Numerical results for crystals of three elements: elastic constant C11 and static permittivity

Calculations with PBEsol in VASP gave the elastic constant C11 and static permittivity of 20 crystals of three elements, which the table reports.

```
crystal	C11 (GPa)	static relative permittivity
ZnSiO3 (R-3c)	251	29
TiIrSb (half-Heusler)	254	26
LuAgS2 (R-3m)	145	25
HfPdGe (half-Heusler)	203	22
LaLuO3 (P6_3/mmc)	232	19
LiGaO2 (R-3m)	334	16
CaMg2As2 (P-3m1)	108	16
AlGaO3 (R3m)	362	13
AlIn3O6 (R3)	320	13
Sc3GaN4 (P-43m)	186	13
KYS2 (R-3m)	97	12
Sc2AlN3 (I-4m2)	271	12
Si4SnC5 (I-4)	382	11
ZnGeN2 (I-42d)	260	11
Si3Ge3N8 (R3)	424	11
B2PN (I-42d)	494	9
GaAl3N4 (P-4m2)	393	9
CaAl2Te4 (P-42m)	36	9
Mg3TeSe2 (I-4m2)	67	8
Mg2CdS3 (I-4m2)	90	7
```

No consistent trend connects the static permittivity with the elastic constant C11 here. ZnSiO3 shows the highest static permittivity in the table, 29. The lowest static permittivity, 7, belongs to Mg2CdS3.